The table lists outward shift of the neighbours, defect formation energy and maximum shift of a host atom for 11 point defects in crystals that contain tellurium. We compute all values with PET-MAD-S 1.6+D3(BJ) in UPET 0.3.1.

```
crystal     crystal structure                                                                  defect  mean outward shift of neighbours (Å)  defect formation energy (eV)  max. shift of a host atom (Å)
Zn2BeTeS2                Imm2                                            Te vacancy, cell of 29 atoms                                  -0.2                         2.569                          0.761
Te                     P3_221  Te vacancy, +1.6% biaxial strain in the (0001) plane, cell of 26 atoms                                  -0.5                         1.024                          0.571
Ga8Te2Se5S                 Pm                              Se vacancy (site 2 of 5), cell of 31 atoms                                  -0.1                         3.560                          0.432
Bi2Sb4Te9                  Cm                              Te vacancy (site 1 of 9), cell of 29 atoms                                  -0.2                         1.656                          0.416
CdHg3Te4                  R3m                              Hg vacancy (site 1 of 3), cell of 31 atoms                                  -0.3                         1.494                          0.309
Sb4Te3Se3                 P-1                    Sb vacancy (next to 2 Se and 4 Te), cell of 29 atoms                                   0.0                         1.260                          0.256
ZnCdTe2                    Cm                              Zn vacancy (site 1 of 2), cell of 31 atoms                                  -0.2                         2.349                          0.239
ZnCd2HgTe4               P3m1                                     Cd-on-Zn antisite, cell of 32 atoms                                   0.1                        -0.098                          0.129
Mo4Te3SeS4                 Pm                              Te vacancy (site 3 of 3), cell of 23 atoms                                   0.0                         2.046                          0.112
WTeSe                  P6_3mc                                     Te-on-Se antisite, cell of 24 atoms                                   0.1                         0.781                          0.071
WMoTeSe3                 P3m1                       Te-on-Se antisite (site 3 of 3), cell of 24 atoms                                   0.0                         0.734                          0.050
```

The outward shift of the neighbours and the maximum shift of a host atom tend to move in opposite directions: a larger outward shift of the neighbours usually comes with a smaller maximum shift of a host atom. The Cd-on-Zn antisite in ZnCd2HgTe4 and the Te-on-Se antisite in WMoTeSe3 do not fit the tendency. With the larger outward shift of the neighbours (0.1 Å against 0.0 Å), the Cd-on-Zn antisite in ZnCd2HgTe4 still has the larger maximum shift of a host atom (0.129 Å against 0.050 Å). The maximum shift of a host atom is largest for the Te vacancy in Zn2BeTeS2 (0.761 Å) and smallest for the Te-on-Se antisite in WMoTeSe3 (0.050 Å). The 5 crystals that contain selenium have a mean maximum shift of a host atom of 0.184 Å. The others average 0.404 Å.